### Table of minimum optical phonon frequency and mean nearest-neighbour distance for crystals with the half-Heusler structure

The table holds calculated minimum optical phonon frequency and mean nearest-neighbour distance. It covers 9 crystals with the half-Heusler structure. The method is SevenNet-l3i5, and the program is SevenNet.

| crystal | min. optical phonon at Γ (cm⁻¹) | mean nearest-neighbour distance (Å) |
|---|---|---|
| AlCoNi | 214.4 | 2.3528 |
| VNiP | 206.5 | 2.3342 |
| VFeSb | 195.5 | 2.5060 |
| BaHF | 178.6 | 2.7005 |
| MnNiSb | 161.0 | 2.5519 |
| AlCoAg | 154.3 | 2.5666 |
| BaMgGe | 145.9 | 3.1825 |
| MnAgSi | 142.3 | 2.6018 |
| RbCuSe | -61.5 | 3.0418 |

Crystals with a higher minimum optical phonon frequency mostly have a smaller mean nearest-neighbour distance. Compare BaHF with AlCoAg. The minimum optical phonon frequency of BaHF, 178.6 cm⁻¹, is higher than the 154.3 cm⁻¹ of AlCoAg. The mean nearest-neighbour distance of BaHF, 2.7005 Å, is larger than the 2.5666 Å of AlCoAg. This goes against the tendency. The mean nearest-neighbour distance ranges from 2.3342 Å for VNiP to 3.1825 Å for BaMgGe. In the phonon table, imaginary frequencies are listed with a minus sign. Any entry of this kind means the structure is not stable in this form.